### Table: defect formation energy, maximum shift of a host atom, outward shift of the neighbours and maximum gap near the Fermi level of point defects in crystals that contain hafnium

Calculated defect formation energy, maximum shift of a host atom, outward shift of the neighbours and maximum gap near the Fermi level for 10 point defects in crystals that contain hafnium are tabulated here. Method: r2SCAN, program: unnamed code.

```
crystal	crystal structure	defect	defect formation energy (eV)	max. shift of a host atom (Å)	mean outward shift of neighbours (Å)	max. gap near the Fermi level (eV)
ZrHf2N4	Cmcm	Hf-on-Zr antisite, cell of 42 atoms	0.0	0.0	-0.015	0.26
Mg2HfGeO6	R3	Ge vacancy, cell of 39 atoms	11.0	0.3	0.268	3.65
Hf3Ge3N8	Imm2	Ge vacancy (5-fold site), cell of 27 atoms	3.5	0.7	0.559	1.58
Hf3SnSe2S6	–	Se-on-S antisite (next to 2 Hf and 1 Sn), sheet, cell of 36 atoms	0.3	0.1	0.014	0.32
ZrHf3O8	I-42m	Hf vacancy (site 2 of 2), cell of 47 atoms	17.1	0.2	0.038	3.40
HfZn2SnO6	R3	Hf vacancy, cell of 39 atoms	17.1	0.5	0.142	2.65
HfSn3SeS7	R3m	S vacancy (site 2 of 3), cell of 23 atoms	1.6	0.5	0.061	0.56
HfTiGe2O8	Immm	O vacancy (next to 1 Ge, 1 Hf and 1 Ti), cell of 35 atoms	5.1	0.6	-0.125	1.68
HfSn3O8	C222	Sn vacancy (site 2 of 2), cell of 35 atoms	12.6	0.4	0.128	1.93
ScHfTaO6	P4_2nm	Sc vacancy, cell of 35 atoms	15.1	0.2	0.155	3.16
```

In most cases a larger maximum gap near the Fermi level comes with a higher defect formation energy. The Ge vacancy in Mg2HfGeO6 and the Hf vacancy in HfZn2SnO6 run against this: the Ge vacancy in Mg2HfGeO6 has the larger maximum gap near the Fermi level (3.65 eV against 2.65 eV), yet its defect formation energy is lower, 11.0 eV against 17.1 eV.

Neutral defects only, with the pure elements as the source and sink of atoms.